Listed below are 7 crystals of space group P4/nbm. For each, the volume per atom, lattice parameter c and band gap were calculated with PBE, using CP2K.

```
crystal,volume per atom (Å³),c (Å),band gap (eV)
Na2SrV4O12,15.4,5.074,2.96
ZrSiO4,10.0,4.550,3.32
HfTiO4,10.5,4.886,2.87
ZrTiS4,19.9,6.007,0.28
Na2CaV4O12,14.7,5.040,2.82
ZrTiSe4,23.3,6.351,0.00
PtBi4,29.4,6.450,0.00
```

The order by volume per atom and the order by lattice parameter c are identical for every crystal in the table.